The table lists 11 crystals that contain silicon with their mean nearest-neighbour distance and density. We calculate all values with RPBE in SIESTA.

| crystal | structure | mean nearest-neighbour distance (Å) | density (g/cm³) |
|---|---|---|---|
| SiO2 | P6_3/mmc | 1.63 | 1.872 |
| SiO2 | P6_222 | 1.64 | 2.346 |
| MgSiN2 | P3m1 | 1.81 | 2.925 |
| Si7Sn | R3 | 2.40 | 3.213 |
| ZrV3Si4 | Pm | 2.49 | 5.023 |
| MoSiC2 | P-4m2 | 1.96 | 5.067 |
| ZrNb3Si4 | Pm | 2.55 | 6.144 |
| Zr3Ta2Si3 | P6_3/mcm | 2.73 | 8.206 |
| HfSiCN | P4/mmm | 2.18 | 8.323 |
| NiPd4PtSi3 | Pm | 2.45 | 9.760 |
| Pt4Si3Ge | Pm | 2.47 | 12.053 |

The density and the mean nearest-neighbour distance tend to rise together. A higher density usually goes with a larger mean nearest-neighbour distance. An exception is HfSiCN against ZrV3Si4: HfSiCN has the higher density of the two (8.323 g/cm³ against 5.023 g/cm³), yet its mean nearest-neighbour distance of 2.18 Å is smaller than that of ZrV3Si4 (2.49 Å).

ZrV3Si4 and MoSiC2 have nearly the same density, 5.023 g/cm³ and 5.067 g/cm³. Their mean nearest-neighbour distance differs clearly: 2.49 Å against 1.96 Å. At the top of the density scale stands Pt4Si3Ge, with 12.053 g/cm³. At the bottom stands SiO2 (P6_3/mmc), with 1.872 g/cm³. With RPBE, we usually get slightly larger volumes than measured. That makes the densities slightly too low.